**Calculated band gap, Young's modulus and transverse speed of sound: crystals that contain indium**

For 10 crystals that contain indium, we calculated the band gap, Young's modulus and transverse speed of sound with PBEsol, using Quantum ESPRESSO 7.5. The results are collected in the table.

| crystal | structure | band gap (eV) | Young's modulus (GPa) | transverse speed of sound (km/s) |
|---|---|---|---|---|
| YSc2InN4 | Cmmm | 0.71 | 295.7 | 4.496 |
| Ga3InN4 | P-43m | 0.98 | 223.7 | 3.686 |
| YIn2N3 | Immm | 0.48 | 242.1 | 3.547 |
| Al2InCu3O6 | C2/m | 1.34 | 173.7 | 3.388 |
| Na3ScIn2S6 | C2/m | 1.78 | 77.0 | 2.908 |
| Al2InSb2As | I-4m2 | 0.35 | 71.1 | 2.419 |
| Ga2InSb3 | Imm2 | 0.00 | 67.2 | 2.169 |
| AlIn4Sb5 | I-4m2 | 0.00 | 56.5 | 2.005 |
| In4Sb3P | P-43m | 0.00 | 57.6 | 2.000 |
| InAuS2 | R-3m | 0.77 | 40.9 | 1.482 |

Of all crystals in the table, YSc2InN4 has the highest transverse speed of sound (4.496 km/s), and InAuS2 has the lowest transverse speed of sound (1.482 km/s). If you compare the Young's modulus and the transverse speed of sound column, you will see that a higher Young's modulus mostly goes with a higher transverse speed of sound.

One exception is YIn2N3, whose Young's modulus of 242.1 GPa is higher than the 223.7 GPa of Ga3InN4, whilst its transverse speed of sound, 3.547 km/s, is lower than 3.686 km/s. The 3 crystals that contain nitrogen have a mean transverse speed of sound of 3.910 km/s, the others one of 2.339 km/s.